Values of band gaps were calculated for 10 crystals of space group C222_1 using LDA in GPAW 26.7.0 and are tabulated here. Before the present calculations, each structure was relaxed with r2SCAN. The column for mean atomic mass is derived from the formula of each crystal and involves no calculation.

```
crystal,band gap (eV),mean atomic mass (u)
Hg3Te2Se,0.00,155.99
AlGa2In2Sb5,0.00,100.49
TiVW2N2,0.00,82.42
AlGa2Sb2As,0.25,80.81
SiSe2,1.84,62.01
AlGa2AsP2,1.37,50.55
SnO2,2.21,50.24
AlGa2AsN2,0.98,44.89
SiS2,2.51,30.74
AlPO4,5.48,20.33
```

There is an inverse tendency: where the mean atomic mass is higher, the band gap is usually smaller. One exception is SiSe2 compared with AlGa2AsN2. Its mean atomic mass of 62.01 u exceeds the 44.89 u of AlGa2AsN2, while its band gap of 1.84 eV is larger than the 0.98 eV of AlGa2AsN2.

The band gaps here come from LDA, which usually gives smaller values than measurement.